This table holds calculated band gaps for 9 crystals that contain iodine. The method is r2SCAN, and the program is Quantum ESPRESSO. Before these calculations, the structures had been relaxed with PBEsol. The mean atomic mass is read off the formula. It is not an output of the calculations.

| crystal | structure | mean atomic mass (u) | band gap (eV) |
|---|---|---|---|
| CsTiICl2 | P4/mmm | 75.7 | 0.000 |
| Cs2Ni3P2I2 | Fmm2 | 84.2 | 1.440 |
| CsCdI2Br | Pmm2 | 115.8 | 1.721 |
| CsCdI2Br | Fmmm | 115.8 | 1.763 |
| CsCdI2Br | Pmmm | 115.8 | 1.886 |
| Rb2IBr | P4/mmm | 94.4 | 4.106 |
| Cs4IClF2 | P4/mnc | 91.5 | 4.452 |
| Cs4IClF2 | P4/mbm | 91.5 | 4.556 |
| Na6ICl5 | Cmmm | 36.8 | 5.333 |

The band gap ranges from 0.000 eV for CsTiICl2 up to 5.333 eV for Na6ICl5. Knowing the mean atomic mass of a crystal in this table tells us little about its band gap.